Comparing band gap and mean nearest-neighbour distance in crystals of space group I-42m

Each row is one of 12 crystals of space group I-42m, with its band gap and mean nearest-neighbour distance as calculated with PBE in CP2K 2026.2.

\begin{tabular}{lrr}
\hline
crystal & band gap (eV) & mean nearest-neighbour distance (Å) \\
\hline
Zr3HfO8 & 4.119 & 2.06 \\
NaLaZr2O6 & 3.623 & 2.19 \\
LaYAl2O6 & 3.601 & 2.01 \\
LaYGa2O6 & 3.424 & 2.07 \\
HfTi3O8 & 2.485 & 1.91 \\
KLaTi2O6 & 1.830 & 2.11 \\
HfSn3O8 & 1.437 & 2.05 \\
Li2TiCu2S4 & 1.420 & 2.33 \\
Al4SbAs2P & 1.249 & 2.46 \\
ZrHf2TiS8 & 0.664 & 2.44 \\
Ga4SbAs2P & 0.158 & 2.47 \\
In4SbAs2P & 0.000 & 2.66 \\
\hline
\end{tabular}

Broadly, crystals with a larger mean nearest-neighbour distance have a smaller band gap, though not every pair follows this. Take NaLaZr2O6 and HfSn3O8, though. The mean nearest-neighbour distance of NaLaZr2O6 is larger, 2.19 Å to 2.05 Å, but its band gap, at 3.623 eV, is larger than the 1.437 eV of HfSn3O8.